Listed below are the band gaps of 11 crystals that contain aluminium, as calculated using HSE06+D4 and the unnamed code. Prior to these calculations, the geometries were relaxed with PBE. The mean atomic mass listed in the table follows from the composition and requires no calculation.

```
crystal            band gap (eV)  mean atomic mass (u)
AlCuSeS (R3m)               1.17                 50.39
Al3As2P (Imm2)              2.13                 43.63
AlGaIn2O6 (Cm)              3.02                 42.23
AlInCu2O4 (P-3m1)           1.96                 41.61
Al2AsP (Cm)                 2.14                 39.96
MgAlInO4 (R3m)              4.06                 32.87
Be2AlGa3O8 (Pm)             4.73                 27.30
BeAlGaO4 (P2_1/m)           5.13                 24.24
Be2Al3GaO8 (Pm)             5.54                 21.19
AlN (wurtzite)              5.38                 20.49
BeAl2O4 (P2_1/m)            6.10                 18.14
```

The band gap ranges from 1.17 eV for AlCuSeS to 6.10 eV for BeAl2O4. As a rule, though not without exceptions, crystals whose mean atomic mass is higher have a smaller band gap. One departure from the trend involves Al3As2P and AlInCu2O4: Al3As2P has the higher mean atomic mass of the two (43.63 u versus 41.61 u) but the larger band gap (2.13 eV versus 1.96 eV). For the 4 crystals that contain beryllium, the mean band gap amounts to 5.38 eV. The remaining crystals average 2.84 eV.